Crystals of space group C222: lattice parameter a and net spin moment per atom

I calculated the lattice parameter a and net spin moment per atom of 20 crystals of space group C222 with PBE in VASP 6.6.1, and the table below lists the results.

| crystal | a (Å) | net moment per atom (μB) |
|---|---|---|
| CrSnPb | 5.84 | 0.010 |
| Cs2Zn3CrP4 | 5.75 | 0.000 |
| HfV2O6 | 5.65 | 0.222 |
| ZrHfMo2O8 | 5.59 | 0.302 |
| Mn2SeS | 5.57 | 0.000 |
| ZrTi2NbO8 | 5.55 | 0.053 |
| TaNbCr2O8 | 5.54 | 0.498 |
| ZrHfV2O8 | 5.48 | 0.167 |
| Ti2NbVO8 | 5.45 | 0.164 |
| Zr6Hf2Co3Ni | 5.43 | 0.000 |
| La2Mn3Ag9 | 5.41 | 0.316 |
| HfVGe2O8 | 5.37 | 0.083 |
| Zr8Co3Cu | 5.37 | 0.000 |
| Mg4MnPt | 5.37 | 0.195 |
| Hf2CoNi3Si4 | 5.29 | 0.095 |
| CrNiPd2B2 | 5.26 | 0.240 |
| K2Ni3SiAs4 | 5.25 | 0.000 |
| Mg6VMn6 | 5.07 | 0.208 |
| Nb8ZnCo3 | 4.97 | 0.000 |
| Mn2CrSi6 | 4.37 | 0.222 |

I see no clear relation between the lattice parameter a and the net spin moment per atom in this table. La2Mn3Ag9 and Zr8Co3Cu are almost equal in lattice parameter a, at 5.41 Å and 5.37 Å. Their net spin moments per atom, 0.316 μB and 0.000 μB, are not.